The change in volume per atom and distance to the site's neighbours given here for 10 point defects in crystals that contain aluminium were obtained by calculation, using GFN1-xTB as implemented in tblite 0.8.0.

| crystal | crystal structure | defect | change in volume (%) | mean distance to neighbours (Å) |
|---|---|---|---|---|
| Al2In3As2P3 | R3m | 25% Te | −0.43 | 2.85 |
| Al2Ga2SbAs3 | Amm2 | Si-doped, cell of 48 atoms | 0.50 | 2.39 |
| Al5GaAs6 | Cm | 20% Pb | 6.47 | 2.80 |
| Al5GaAs3P3 | Cm | Se-doped, cell of 24 atoms | 3.25 | 2.55 |
| Al2GaIn4P7 | R3m | 8.33% Zn | 0.01 | 2.53 |
| Al5GaAsP5 | Cm | 10% S | 1.95 | 2.43 |
| AlIn6As2P5 | R3m | 16.7% Si | −4.20 | 2.40 |
| Al2Ga6As7P | P3m1 | Sn-doped, cell of 48 atoms | 0.83 | 2.69 |
| AlGa2In2P5 | R3m | Zn-doped, cell of 30 atoms | 0.94 | 2.55 |
| Al3AsP2 | Imm2 | 11.1% S | 1.03 | 2.43 |

Al5GaAs6 with 20% Pb has the largest change in volume per atom in this set, 6.47 %, while AlIn6As2P5 with 16.7% Si has the smallest, −4.20 %. In this table, the distance to the site's neighbours and the change in volume per atom show no clear relation to each other. Averaged over the 4 crystals that contain indium, the change in volume per atom is −0.92 %. For the remaining crystals the mean is 2.34 %. Although Si-doped Al2Ga2SbAs3 and AlIn6As2P5 with 16.7% Si are almost equal in distance to the site's neighbours (2.39 Å against 2.40 Å), the change in volume per atom of Si-doped Al2Ga2SbAs3 is 0.50 % and that of AlIn6As2P5 with 16.7% Si is −4.20 %.